## Films with (11-20) faces that contain carbon and their calculated mean nearest-neighbour distance and surface energy

For 12 films with (11-20) faces that contain carbon, the mean nearest-neighbour distance and surface energy given here were obtained from PET-OMat-S calculations carried out with UPET.

| crystal | crystal structure | film | mean nearest-neighbour distance (Å) | surface energy (J/m²) |
|---|---|---|---|---|
| TaNb3C4(11-20) | R-3m | 7.9 Å | 2.17 | 2.811 |
| TaNbC2(11-20) | R-3m | 7.9 Å | 2.16 | 2.839 |
| MoC(11-20) | WC type | 10.1 Å | 2.13 | 3.458 |
| HfWC(11-20) | P3m1 | 7.7 Å | 2.11 | 2.752 |
| Ta2W2CN3(11-20) | P3m1 | 4.4 Å | 2.10 | 2.592 |
| TiWC2(11-20) | R-3m | 7.6 Å | 2.10 | 2.628 |
| SiGe2C(11-20) | P3m1 | 8.8 Å | 2.08 | 0.612 |
| ZrTi2CN2(11-20) | P3m1 | 7.7 Å | 2.07 | 2.608 |
| Si5GeC2(11-20) | R3m | 4.9 Å | 2.06 | 1.042 |
| Si2GeSnC2(11-20) | P3m1 | 7.1 Å | 1.98 | 0.853 |
| Si3GeSn2C4(11-20) | P3m1 | 3.4 Å | 1.93 | 0.903 |
| MoSiC2(11-20) | R3m | 7.8 Å | 1.88 | 1.869 |

The mean nearest-neighbour distance and the surface energy tend to rise together: where the mean nearest-neighbour distance is larger, the surface energy is mostly higher too. The tendency does not hold for every pair. SiGe2C(11-20) has the larger mean nearest-neighbour distance (2.08 Å against 1.88 Å for MoSiC2(11-20)), yet its surface energy of 0.612 J/m² is lower than that of MoSiC2(11-20), at 1.869 J/m². The surface energy ranges from 0.612 J/m² for SiGe2C(11-20) up to 3.458 J/m² for MoC(11-20). Taken separately, the 4 crystals that contain germanium average 0.853 J/m² in surface energy, and the rest average 2.695 J/m².